Calculations with LDA, run in SIESTA, supplied the electron affinity, mean nearest-neighbour distance and band gap of the 15 films with (110) faces that contain tellurium collected in the table below.

```
crystal,crystal structure,film,electron affinity (eV),mean nearest-neighbour distance (Å),band gap (eV)
Na2Te(110),antifluorite,10.2 Å,2.4,3.02,2.3
ZnTe(110),zinc blende,8.7 Å,3.3,2.59,2.1
SrTe(110),–,"9 Å, Sr at the surface",2.3,3.18,2.0
BaSrTe2(110),–,"9 Å, Ba at the surface",2.0,3.26,1.9
CdTe(110),–,"9 Å, Te at the surface",3.9,2.75,1.6
CaTe(110),rock salt,15.6 Å,2.9,3.06,1.3
Cd2TeSe(110),–,"9 Å, Se at the surface",4.4,2.65,1.3
HgTe(110),–,"7 Å, Te at the surface",4.1,2.78,1.1
Cd2TeS(110),–,"9 Å, S at the surface",4.6,2.57,1.1
InCuTe2(110),I-42d,4.4 Å,4.0,2.58,1.0
SrPbTe2(110),–,"9 Å, Pb at the surface",4.5,3.11,0.8
Hg3TeSe2(110),–,"7 Å, Se at the surface",4.9,2.69,0.7
Hg3TeS2(110),–,"7 Å, S at the surface",5.2,2.62,0.5
SnPb2TeSe2(110),I4/mmm,9.2 Å,4.0,2.98,0.3
SrZnTe2(110),–,"9 Å, Zn at the surface",5.6,2.90,0.2
```

Of all the crystals listed, SrZnTe2(110) has the largest electron affinity, namely 5.6 eV, and BaSrTe2(110) the smallest, namely 2.0 eV. Broadly speaking, a larger band gap goes hand in hand with a smaller electron affinity in this table. Cd2TeS(110) and SnPb2TeSe2(110) go against the tendency: Cd2TeS(110) has the larger band gap of the two (1.1 eV against 0.3 eV), while its electron affinity is larger (4.6 eV against 4.0 eV). Taken as a group, the 3 crystals that contain mercury reach an average electron affinity of 4.7 eV, whereas the rest average 3.7 eV.